**Table of density, formation energy and mean nearest-neighbour distance for crystals of three elements**

Listed below are 17 crystals of three elements with their density, formation energy and mean nearest-neighbour distance, as obtained from PBEsol calculations in VASP.

```
crystal	structure	density (g/cm³)	formation energy (eV/atom)	mean nearest-neighbour distance (Å)
Si4GeSn3	R3m	4.445	0.161	2.489
Si4GeSn3	P-43m	4.412	0.131	2.499
CuPSe	Pnma	5.057	-0.139	2.229
Hg2TeSe	I-42d	7.959	-0.168	2.709
CdPdP4	Pc	5.321	-0.170	2.276
Ga3In5N8	Cmm2	6.716	-0.206	2.046
Ge2SnSe3	I4/mmm	5.962	-0.286	2.749
Ti6CuIr	Pm-3	7.473	-0.317	2.540
Ta3Al3C5	P6_3/mmc	9.377	-0.322	2.080
Pd3PtSi4	R3	9.172	-0.463	2.500
HfTa3Se8	I-42m	8.734	-0.476	2.592
LiInTe2	P3m1	4.889	-0.514	2.711
K5Sr2Sb3	I4/mmm	3.001	-0.604	3.512
HfPtSi2	Pmn2_1	11.727	-0.708	2.573
K4PCl	R-3m	1.651	-0.748	3.176
BaAgP	P6_3/mmc	6.109	-0.781	2.831
Sr3GeO	Pm-3m	4.649	-1.470	2.711
```

- The highest formation energy in the table belongs to Si4GeSn3 (R3m) (0.161 eV/atom), the lowest formation energy to Sr3GeO (−1.470 eV/atom).
- Crystals with a higher formation energy tend to have a smaller mean nearest-neighbour distance.
- The tendency does not hold in every case. Compare Hg2TeSe and Ta3Al3C5: the former has the higher formation energy (−0.168 eV/atom against −0.322 eV/atom), but its mean nearest-neighbour distance is larger (2.709 Å against 2.080 Å).
- Among the 3 crystals that contain tin, the formation energy averages 0.002 eV/atom. The other crystals average −0.506 eV/atom.